# Mean nearest-neighbour distance and net spin moment per atom computed for crystals of space group P4/mmm

VASP 6.6.1 was used to calculate the mean nearest-neighbour distance and net spin moment per atom of 17 crystals of space group P4/mmm with PBE, and the results were entered in the table.

```
crystal    mean nearest-neighbour distance (Å)  net moment per atom (μB)
SrCo2AsP                                2.4383                      0.17
FeAuPd6                                 2.7357                      0.61
Ba2TiMnO6                               2.1458                      0.30
Ca2RuSnO6                               2.1430                      0.19
Nd2VCrO6                                2.0805                      1.01
Al2CoIr                                 2.5226                      0.06
Nb2CoCu                                 2.6883                      0.00
PrTiSO2                                 2.2333                      0.49
NdY2ClO4                                2.3801                      0.37
Ba2TiVO6                                2.1482                      0.10
Mg6CdFeO8                               2.1211                      0.25
ZrCrRu2                                 2.6814                      0.56
Mn6ZnGe                                 2.4909                      1.29
AlFeNi6                                 2.4959                      0.68
Mg2Mn6CN                                2.0796                      0.99
RuSnPb2O6                               2.1793                      0.15
Sr2ZrVO6                                2.1409                      0.10
```

In these data, the net spin moment per atom did not follow the mean nearest-neighbour distance in any recognisable way. The largest net spin moment per atom was calculated for Mn6ZnGe, at 1.29 μB, and the smallest net spin moment per atom for Nb2CoCu, at 0.00 μB. For Mn6ZnGe the mean nearest-neighbour distance came to 2.4909 Å and for AlFeNi6 to 2.4959 Å, almost the same, yet the net spin moment per atom was 1.29 μB for Mn6ZnGe and 0.68 μB for AlFeNi6.